Calculations with PW91 in SIESTA provide the minimum direct gap and ionisation energy of the 6 sheets that contain iodine gathered in the table below.

```
crystal  minimum direct gap (eV)  ionisation energy (eV)
PbI2                         2.9                   6.534
BiI3                         2.6                   6.432
YI3                          3.0                   6.394
SbI3                         2.3                   6.123
AsI3                         2.2                   6.107
PI3                          2.0                   5.817
```

Among these crystals the ionisation energy is highest for PbI2, at 6.534 eV, and lowest for PI3, at 5.817 eV. The minimum direct gap and the ionisation energy tend to go together: where the minimum direct gap is larger, the ionisation energy is mostly higher as well. Compare YI3 and PbI2. Although the minimum direct gap of YI3 is larger (3.0 eV against 2.9 eV), its ionisation energy (6.394 eV) is lower than the 6.534 eV of PbI2.